**Calculated formation energy, band gap on the k-point mesh and maximum atomic spin moment for crystals of four elements**

We look at 15 crystals of four elements. Their formation energy, band gap on the k-point mesh and maximum atomic spin moment were calculated with PBE+U. The code was VASP 6.6.1. A gap below 0.1 eV counts as zero.

| crystal | structure | formation energy (eV/atom) | gap on the k-point mesh (eV) | max. spin moment of an atom (μB) |
|---|---|---|---|---|
| CaGd2Tl2Cu13 | R-3m | -0.119 | 0.00 | 6.98 |
| Gd2In14Tl2Ru7 | Cmmm | 0.017 | 0.00 | 6.93 |
| CsGdMgS3 | Cmcm | -1.929 | 2.91 | 6.86 |
| Rb2KMn3F9 | P6_3/mmc | -3.013 | 3.94 | 4.66 |
| MnCuHgF6 | P-31c | -2.132 | 0.00 | 4.63 |
| Hf2MnAg2F14 | C2/m | -3.148 | 0.00 | 4.47 |
| Y2FeSbO7 | Imma | -2.897 | 2.32 | 4.30 |
| Ca3MnRhO6 | C2/c | -2.555 | 0.53 | 3.95 |
| Ca4VMn2O10 | I4/mmm | -2.728 | 0.00 | 3.37 |
| NaCrAgO3 | Fddd | -1.539 | 0.19 | 2.97 |
| Mg2Cr3CoO8 | C2/m | -2.431 | 2.10 | 2.94 |
| RbCrCoF6 | C2/m | -2.872 | 2.69 | 2.93 |
| Sr2ScCoO5 | Ima2 | -2.919 | 1.71 | 2.92 |
| K3ScCo2O6 | Pnnm | -2.016 | 1.56 | 2.86 |
| Sr2CoAu2O6 | I4/mmm | -1.547 | 0.00 | 2.39 |

The largest maximum atomic spin moment in the table belongs to CaGd2Tl2Cu13. The smallest belongs to Sr2CoAu2O6. There is no clear link between maximum atomic spin moment and formation energy in these data. For the 3 crystals that contain gadolinium, the mean maximum atomic spin moment comes to 6.92 μB. For all other crystals, it comes to 3.53 μB. Not all of these crystals need to exist in practice. Calculations like these do not settle that, and some are only on paper.